Here we look at 18 crystals of space group Cm that contain tellurium. Their density, mean nearest-neighbour distance and formation energy, as listed below, are results of calculations with PBE+D3(BJ), performed in VASP 6.6.1. The mean atomic mass given in the table is not a result of the calculations. It follows directly from the chemical formula.

```
crystal,mean atomic mass (u),density (g/cm³),mean nearest-neighbour distance (Å),formation energy (eV/atom)
GaSb3Te6,120.06,6.5,2.905,-0.1346
GeSnBiSb3Te8,127.60,6.8,2.992,-0.1583
Ga2Sb4Te3Se6,98.87,6.3,2.769,-0.2624
InBiSb2Te6,133.29,7.0,3.004,-0.1785
Sc4Te5Se,89.68,5.6,2.755,-1.1573
GaIn3Te4,115.57,5.7,2.739,-0.2648
BiSb5Te6Se3,121.35,6.7,2.988,-0.2102
Pt2TeSeS2,110.14,9.3,2.472,-0.3852
Ga2Sb2Te3Se3,100.27,6.4,2.792,-0.2423
BiSbAs2Te5Se,119.76,6.8,2.846,-0.0696
ZnBe2CdTe4,88.28,5.6,2.496,-0.2961
Al3GaTeSe3,64.40,4.1,2.486,-0.5446
Sb2As2Te3S3,87.23,5.7,2.683,-0.1183
PtIrTe2S2,117.77,9.8,2.498,-0.3535
Zr2TeSe3,91.16,5.9,2.712,-1.2225
HfTeSe,128.35,8.0,2.729,-1.0630
ZrHf2Te3Se3,118.66,7.4,2.731,-1.0795
Bi4Sb2Te6Se3,138.80,7.4,2.995,-0.2501
```

Among these crystals, the mean nearest-neighbour distance is largest for InBiSb2Te6 and smallest for Pt2TeSeS2, with values of 3.004 Å and 2.472 Å respectively. When we compare mean nearest-neighbour distance and mean atomic mass, we find that the two tend to rise together: a larger mean nearest-neighbour distance mostly goes with a higher mean atomic mass. The tendency does not hold for every pair. Compare Sc4Te5Se and PtIrTe2S2: Sc4Te5Se has the larger mean nearest-neighbour distance (2.755 Å against 2.498 Å), while its mean atomic mass is lower (89.68 u against 117.77 u). A similar mean nearest-neighbour distance does not imply a similar mean atomic mass, as Zr2TeSe3 (2.712 Å, 91.16 u) and HfTeSe (2.729 Å, 128.35 u) show.